**Defect formation energy, outward shift of the neighbours and maximum shift of a host atom calculated for selenium vacancies**

For 11 selenium vacancies, the defect formation energy, outward shift of the neighbours and maximum shift of a host atom were calculated with rVV10 using the unnamed plane-wave code, and the results are collected in the table.

<table>
<tr><th>crystal</th><th>crystal structure</th><th>defect</th><th>defect formation energy (eV)</th><th>mean outward shift of neighbours (Å)</th><th>max. shift of a host atom (Å)</th></tr>
<tr><td>TiPt2SnSe8</td><td>P3m1</td><td>Se vacancy (site 1 of 8), cell of 35 atoms</td><td>1.84</td><td>0.39</td><td>0.42</td></tr>
<tr><td>Zr2Hf3Se7S3</td><td>P3m1</td><td>Se vacancy (site 2 of 7), cell of 44 atoms</td><td>3.03</td><td>0.30</td><td>0.33</td></tr>
<tr><td>Ge7SnSe7S</td><td>Pm</td><td>Se vacancy (site 4 of 7), cell of 31 atoms</td><td>1.51</td><td>0.20</td><td>0.81</td></tr>
<tr><td>Hf5Te3Se7</td><td>P3m1</td><td>Se vacancy (site 7 of 7), cell of 59 atoms</td><td>3.86</td><td>0.02</td><td>0.05</td></tr>
<tr><td>TaSn2Se4S2</td><td>P3m1</td><td>Se vacancy (site 2 of 4), cell of 35 atoms</td><td>1.06</td><td>-0.01</td><td>0.70</td></tr>
<tr><td>TaMoTeSe3</td><td>P3m1</td><td>Se vacancy (site 2 of 3), cell of 23 atoms</td><td>3.05</td><td>-0.04</td><td>0.04</td></tr>
<tr><td>W3MoSe8</td><td>Imm2</td><td>Se vacancy (site 4 of 4), cell of 23 atoms</td><td>2.86</td><td>-0.06</td><td>0.08</td></tr>
<tr><td>WMoSe4</td><td>Pmma</td><td>Se vacancy (next to 1 Mo and 2 W), cell of 23 atoms</td><td>2.92</td><td>-0.07</td><td>0.09</td></tr>
<tr><td>MnBi2Te2Se2</td><td>Cm</td><td>Se vacancy (next to 3 Bi), cell of 27 atoms</td><td>1.59</td><td>-0.14</td><td>0.25</td></tr>
<tr><td>Ge8Te3Se3S2</td><td>Pm</td><td>Se vacancy (site 2 of 3), cell of 31 atoms</td><td>2.18</td><td>-0.39</td><td>0.49</td></tr>
<tr><td>GeSnSe2</td><td>Pmc2_1</td><td>Se vacancy (next to 1 Ge and 2 Sn), cell of 31 atoms</td><td>1.97</td><td>-0.40</td><td>0.43</td></tr>
</table>

On the whole, the defect formation energy was lower where the maximum shift of a host atom was larger, although the tendency was not strict. Against this tendency, the Se vacancy in Ge8Te3Se3S2 had a larger maximum shift of a host atom than the Se vacancy in MnBi2Te2Se2 (0.49 Å against 0.25 Å) but a defect formation energy that was higher (2.18 eV against 1.59 eV). The Se vacancy in Ge7SnSe7S gave the largest maximum shift of a host atom of all the crystals listed (0.81 Å), and the Se vacancy in TaMoTeSe3 gave the smallest maximum shift of a host atom (0.04 Å).